I've put the volume per atom, minimum direct gap and density of 12 crystals of space group P2/m into the table below. The figures come from PBE calculations run in CP2K 2026.2. The mean atomic mass follows from the formula alone and needs no calculation of this kind.

```
crystal    volume per atom (Å³)  minimum direct gap (eV)  density (g/cm³)  mean atomic mass (u)
Li2GaInO4                10.362                     2.56            5.256                 32.80
HfTi3O8                  11.146                     1.92            5.588                 37.51
SrCuF3                   22.052                     2.44            3.135                 41.63
LuScF6                   13.409                     5.00            5.169                 41.74
LaScO3                   14.488                     3.07            5.315                 46.37
GaInCu2O4                12.984                     0.27            6.005                 46.95
LuYF6                    14.707                     7.20            5.333                 47.23
YGa2InN4                 12.111                     0.55            6.842                 49.90
TaSbO5                   14.356                     0.82            6.324                 54.67
Cu7AuO4                  14.018                     0.24            6.967                 58.82
Hf3TiO8                  12.065                     2.27            8.158                 59.28
RuOsAs4                  17.450                     0.71            9.373                 98.50
```

In most cases a higher mean atomic mass goes with a higher density, although there are exceptions. SrCuF3 goes against this: its mean atomic mass is higher than that of Li2GaInO4 (41.63 u against 32.80 u), yet its density is lower (3.135 g/cm³ against 5.256 g/cm³). Although the atoms of SrCuF3 are heavier than those of Li2GaInO4, it is still less dense, because its volume per atom is larger: 22.052 Å³ compared with 10.362 Å³. Comparing LuScF6 with HfTi3O8 turns up another exception. The mean atomic mass of LuScF6 is higher at 41.74 u, against 37.51 u for HfTi3O8, whereas its density is lower, at 5.169 g/cm³ against 5.588 g/cm³. LuScF6 has heavier atoms than HfTi3O8 and yet is less dense. That is entirely down to the space they occupy, a volume per atom of 13.409 Å³ against 11.146 Å³. The mean density is 4.546 g/cm³ for the 3 crystals that contain fluorine and 6.648 g/cm³ for all the others.